Films with (11-20) faces: surface energy and band gap

The numbers in this table are calculated, not measured: surface energy and band gap for 7 films with (11-20) faces, from PBE runs in GPAW 26.7.0.

| crystal | crystal structure | film | surface energy (J/m²) | band gap (eV) |
|---|---|---|---|---|
| AgPt(11-20) | WC type | 8.4 Å | 1.432 | 0.000 |
| GeC(11-20) | R-3m | 16.3 Å | 1.302 | 0.000 |
| ZrAl(11-20) | WC type | 9.2 Å | 1.250 | 0.000 |
| ZnAl(11-20) | R-3m | 8.6 Å | 0.784 | 0.000 |
| Ga2InAs3(11-20) | P3m1 | 8.3 Å | 0.474 | 0.994 |
| CdS(11-20) | NiAs type | 11.5 Å | 0.247 | 1.415 |
| Cd2AsBr(11-20) | P3m1 | 6.7 Å | 0.155 | 1.107 |

There is a general tendency for a higher surface energy to come with a smaller band gap. Not every pair follows it. For CdS(11-20) the surface energy is 0.247 J/m² and for Cd2AsBr(11-20) it is 0.155 J/m², but the band gap of CdS(11-20) (1.415 eV) is larger than that of Cd2AsBr(11-20) (1.107 eV).